The minimum direct gap, electron affinity and ionisation energy of the 9 films that contain arsenic in the following table are calculated values, obtained with PBE+D3 as implemented in GPAW. The geometries were taken from an earlier relaxation with PBEsol.

```
crystal          crystal structure    film  minimum direct gap (eV)  electron affinity (eV)  ionisation energy (eV)
BiAsO4(001)                 I4_1/a   8.7 Å                      2.7                    4.27                     6.9
Hg2AsI(11-20)                  R3m   4.5 Å                      2.2                    3.36                     5.5
ZnGeAsP(11-20)                 R3m   3.9 Å                      1.3                    4.20                     5.4
Cd2AsCl(11-20)                P3m1   6.6 Å                      1.0                    4.22                     5.2
Mg2AsCl(11-20)                 R3m   8.7 Å                      1.0                    4.38                     5.3
GaInSbAs(11-20)               P3m1   6.4 Å                      0.8                    4.50                     4.9
InAs(110)              zinc blende  10.7 Å                      0.7                    4.17                     4.8
Ga2AsP(110)                  I-42d   5.9 Å                      0.6                    4.89                     5.2
AlAs(110)              zinc blende   6.0 Å                      0.6                    5.08                     5.3
```

At one end of the range stands BiAsO4(001), whose ionisation energy of 6.9 eV is the highest in the table, and at the other end InAs(110), with 4.8 eV. In general, a larger minimum direct gap goes along with a higher ionisation energy in this set. GaInSbAs(11-20) and AlAs(110) go against this: GaInSbAs(11-20) has the larger minimum direct gap of the two (0.8 eV against 0.6 eV), yet its ionisation energy is lower (4.9 eV against 5.3 eV).